Band gap, ionisation energy and electron affinity for sheets that contain sulfur

Below you will find 7 sheets that contain sulfur, each with its band gap, ionisation energy and electron affinity. These numbers were calculated, not measured: the method is PBE+D3(BJ), and the program is PySCF.

\begin{tabular}{lrrrr}
\hline
crystal & form & band gap (eV) & ionisation energy (eV) & electron affinity (eV) \\
\hline
GeS2 & 4 layers & 1.09 & 5.7 & 4.562 \\
SnS2 & 2 layers & 1.43 & 6.8 & 5.329 \\
InS & turned 180°, S over S & 1.49 & 6.3 & 4.823 \\
SnSeS & single layer & 0.92 & 6.2 & 5.253 \\
Sn2Se3S & single layer & 0.76 & 6.3 & 5.503 \\
GaS & 3 layers & 1.83 & 5.8 & 4.014 \\
GaInSeS & 3 layers & 0.91 & 5.6 & 4.708 \\
\hline
\end{tabular}

The largest electron affinity belongs to Sn2Se3S (5.503 eV), and the smallest to GaS (4.014 eV). As a general tendency, the ionisation energy is higher where the electron affinity is larger.

Here is one case that does not fit: the electron affinity is 4.708 eV for GaInSeS and 4.014 eV for GaS, while the ionisation energy is 5.6 eV for GaInSeS and 5.8 eV for GaS, so GaInSeS has the lower ionisation energy of the two. The crystals that contain tin, 3 in all, have a mean electron affinity of 5.362 eV, while the other crystals have a mean of 4.527 eV.